In this section I turn to 10 crystals of space group Imma. Their density and mean nearest-neighbour distance, as listed below, come from calculations with PBE that I carried out in SIESTA 5.4.2. Unlike the other columns, the mean atomic mass requires no calculation of the kind described here, since it is fixed by the formula. I note that volumes from PBE tend to be slightly larger than measured ones, which makes the densities slightly too low.

```
crystal   density (g/cm³)  mean atomic mass (u)  mean nearest-neighbour distance (Å)
MgH2                  0.9                   8.8                                1.857
LaGaO3                6.9                  51.3                                2.089
GaInCdO4              6.4                  51.6                                2.097
Si4C                  2.5                  24.9                                2.142
Si4Ge                 2.9                  37.0                                2.397
Si2Ge                 3.3                  42.9                                2.401
TiVRe                10.1                  95.0                                2.687
ZrTaMn               10.4                 109.0                                2.724
SrAg2                 6.5                 101.1                                2.982
RbHg2                 8.3                 162.2                                3.208
```

No crystal in the table exceeds RbHg2 in mean nearest-neighbour distance (3.208 Å), and none falls below MgH2 (1.857 Å). A higher mean atomic mass goes, in most cases, with a larger mean nearest-neighbour distance. Consider LaGaO3 and Si4C. The mean atomic mass is 51.3 u for LaGaO3 and 24.9 u for Si4C, so LaGaO3 has the higher mean atomic mass. Its mean nearest-neighbour distance, however, is smaller: 2.089 Å, as against 2.142 Å.